# Crystals of 5 elements and their calculated volume per atom, refractive index and band gap

The table lists the volume per atom, refractive index and band gap of 6 crystals of 5 elements, all calculated with PBE in VASP 6.6.1.

```
crystal               volume per atom (Å³)  long-wavelength refractive index  band gap (eV)
LaYScAlO6 (R3)                        12.0                              2.16           4.50
BaZr2TiPb2O9 (P3m1)                   14.2                              2.50           2.59
Ba2Zr2TiPbO9 (P3m1)                   14.3                              2.41           2.56
BaSr2HfTi2O9 (P-3m1)                  13.1                              2.37           2.17
KCdCO3F (P-6m2)                       14.7                              1.67           1.74
ZrTiSnPbO6 (Pmm2)                     14.4                              2.48           1.61
```

KCdCO3F has the largest volume per atom in the table, 14.7 Å³, while LaYScAlO6 has the smallest, 12.0 Å³. Volume per atom and band gap roughly move against each other: where the volume per atom is larger, the band gap is mostly smaller. BaZr2TiPb2O9 breaks this: its volume per atom is larger than that of BaSr2HfTi2O9, 14.2 Å³ against 13.1 Å³, yet its band gap is larger, 2.59 eV against 2.17 eV. For the 3 crystals that contain lead, the mean volume per atom comes to 14.3 Å³. The others average 13.3 Å³.